Band gaps of crystals that contain oxygen

The table below lists the band gaps of 15 crystals that contain oxygen, calculated with PBE0 in Quantum ESPRESSO. The crystal structures were relaxed beforehand with PBEsol. The mean atomic mass column is derived from the formula of each crystal, not calculated.

| crystal | structure | band gap (eV) | mean atomic mass (u) |
|---|---|---|---|
| BeO | wurtzite | 10.27 | 13 |
| SiO2 | I4_1/amd | 8.90 | 20 |
| SiO2 | P3_221 | 8.41 | 20 |
| SiO2 | P6_222 | 8.17 | 20 |
| SiO2 | P6_322 | 8.01 | 20 |
| Si2N2O | Cmc2_1 | 7.28 | 20 |
| CsReO4 | I4_1/amd | 6.47 | 64 |
| NaNO2 | Imm2 | 5.14 | 17 |
| LuYO3 | I4/mcm | 4.76 | 62 |
| NaNbO3 | R3m | 4.64 | 33 |
| TiO2 | I4_1/amd | 4.44 | 27 |
| SrTiO3 | I4/mcm | 4.19 | 37 |
| Ta2O5 | Cmmm | 3.88 | 63 |
| TiO2 | fluorite | 3.38 | 27 |
| NaCu3O2 | R-3m | 3.36 | 41 |

- The band gap ranges from 3.36 eV for NaCu3O2 to 10.27 eV for BeO.
- In general, the larger the band gap, the lower the mean atomic mass, although the trend is not strict.
- The trend does not hold for every pair. CsReO4 has the larger band gap (6.47 eV against 3.38 eV), yet its mean atomic mass is higher than that of TiO2 (fluorite) (64 u against 27 u).
- The 5 crystals that contain silicon have a mean band gap of 8.15 eV. The others have a mean of 5.05 eV.